# Density and volume per atom of elemental crystals

For 8 elemental crystals, the table reports the density and volume per atom. These are calculated values: VASP was used with BLYP throughout.

```
crystal        density (g/cm³)  volume per atom (Å³)
Rh (I4_1/amd)             10.3                 16.55
Al (C2/c)                  2.4                 18.80
Sc (Pm-3m)                 2.8                 26.96
Sn (Pm-3m)                 6.2                 31.97
Te (Pm-3m)                 5.9                 35.84
K (P6_3/mmc)               0.9                 76.18
Rb (C2/c)                  1.4                 99.31
Cs (Pm-3n)                 1.7                126.51
```

In most cases, a crystal whose density is higher has a volume per atom that is smaller, although there are exceptions. Not every pair follows the trend. Sn, whose density is higher than that of Al (6.2 g/cm³ versus 2.4 g/cm³), has a volume per atom of 31.97 Å³, which is larger than the 18.80 Å³ found for Al.

Sn is denser than Al even though its volume per atom is larger. The reason is that its atoms are heavier on average, 118.7 u against 27.0 u. Cs has the largest volume per atom in this set, 126.51 Å³, while Rh has the smallest, 16.55 Å³.